Calculated effective hole mass and minimum direct gap, crystals of three elements

The following table holds effective hole mass and minimum direct gap of 9 crystals of three elements, as computed with revTPSS in VASP. We take structures that were relaxed beforehand with PBEsol, not with the method of these calculations. We take the mean atomic mass from the formula, not from the calculations.

\begin{tabular}{lrrr}
\hline
crystal & mean atomic mass (u) & hole mass (mₑ) & minimum direct gap (eV) \\
\hline
CsCu2Br3 (Cmcm) & 83 & 2.18 & 1.96 \\
Cd5Se2S3 (R3m) & 82 & 0.27 & 0.90 \\
TaNbN2 (Imm2) & 75 & 0.16 & 0.65 \\
FeTeS (Pmn2\_1) & 72 & 0.59 & 0.58 \\
PbTiO3 (P4mm) & 61 & 0.46 & 2.30 \\
MgSn3O4 (Pm) & 56 & 0.90 & 1.15 \\
Y3TaO7 (C222\_1) & 51 & 1.84 & 3.90 \\
Zr3HfO8 (Pm) & 48 & 2.22 & 4.53 \\
SiAs2O7 (P6\_3/m) & 29 & 2.90 & 3.40 \\
\hline
\end{tabular}

The table shows the minimum direct gap mostly following the effective hole mass: larger effective hole mass, larger minimum direct gap. Not every pair follows the pattern. For FeTeS and Cd5Se2S3, the effective hole masses are 0.59 mₑ and 0.27 mₑ, so FeTeS has the larger effective hole mass, yet the minimum direct gaps are 0.58 eV and 0.90 eV, and the minimum direct gap of FeTeS is the smaller one. Zr3HfO8 has the largest minimum direct gap in the table, at 4.53 eV, and FeTeS the smallest, at 0.58 eV. CsCu2Br3 and Zr3HfO8 have nearly the same effective hole mass (2.18 mₑ and 2.22 mₑ), but their minimum direct gap differs clearly: 1.96 eV against 4.53 eV.